Calculations with PBE in GPAW 26.7.0 were carried out for 14 crystals that contain bromine. The resulting effective electron masses are summarized in the table. The mean atomic mass listed in the table is obtained from the formula alone, not from the calculations.

\begin{tabular}{lrrr}
\hline
crystal & structure & mean atomic mass (u) & electron mass (mₑ) \\
\hline
Ca3Br4F2 & I4/mmm & 53 & 0.60 \\
CsRbSnBrCl5 & Imm2 & 66 & 0.58 \\
Li12IBr2Cl9 & C2/m & 29 & 0.45 \\
CsRb3Br2F2 & I4/mmm & 73 & 0.44 \\
Na2BrF & P4/mmm & 36 & 0.42 \\
Na3AuBr4 & I4/mmm & 73 & 0.39 \\
LiTlBr2 & P4/mmm & 93 & 0.37 \\
LiAgIBr & R3m & 80 & 0.26 \\
Cs2TlBiBr6 & Fm-3m & 116 & 0.25 \\
Cs2LiSbI4Br2 & Pm & 106 & 0.20 \\
InCdS2Br & C2/m & 74 & 0.19 \\
CsRbGe2Br6 & P4/mmm & 84 & 0.14 \\
Tl3PBr6 & Fm-3m & 112 & 0.14 \\
CsSnBr3 & cubic perovskite & 98 & 0.13 \\
\hline
\end{tabular}

The largest effective electron mass in the table is found for Ca3Br4F2 (0.60 mₑ), and the smallest effective electron mass for CsSnBr3 (0.13 mₑ). In most cases, the mean atomic mass is lower where the effective electron mass is larger.

The tendency does not hold for Cs2TlBiBr6 and CsRbGe2Br6. With an effective electron mass of 0.25 mₑ, Cs2TlBiBr6 exceeds CsRbGe2Br6 (0.14 mₑ), but its mean atomic mass, 116 u, is higher than that of CsRbGe2Br6, 84 u. For the remaining crystals the mean effective electron mass is 0.28 mₑ, whereas for the 3 crystals that contain fluorine it is 0.49 mₑ.